The following 6 crystals that contain platinum are shown with mean nearest-neighbour distance and formation energy. The calculations used PBE and were run in Quantum ESPRESSO 7.5.

```
crystal      structure  mean nearest-neighbour distance (Å)  formation energy (eV/atom)
Na2PtH4         I4/mmm                                1.903                     -0.3769
Pt7Sb            Fm-3m                                2.842                     -0.0916
PdPtSiGe            Pm                                2.467                     -0.5268
MnFeNi3Pt3        P4mm                                2.581                     -0.1933
CdPt3       Cu3Au type                                2.852                     -0.1692
Ni2PdPtSi4          Pm                                2.361                     -0.5349
```

The formation energy ranges from -0.5349 eV/atom for Ni2PdPtSi4 to -0.0916 eV/atom for Pt7Sb. In general, the higher the formation energy, the larger the mean nearest-neighbour distance. Not every pair fits. For Na2PtH4 the formation energy is -0.3769 eV/atom, for PdPtSiGe it is -0.5268 eV/atom, so Na2PtH4 has the higher formation energy. Its mean nearest-neighbour distance, 1.903 Å, is still smaller than that of PdPtSiGe, 2.467 Å.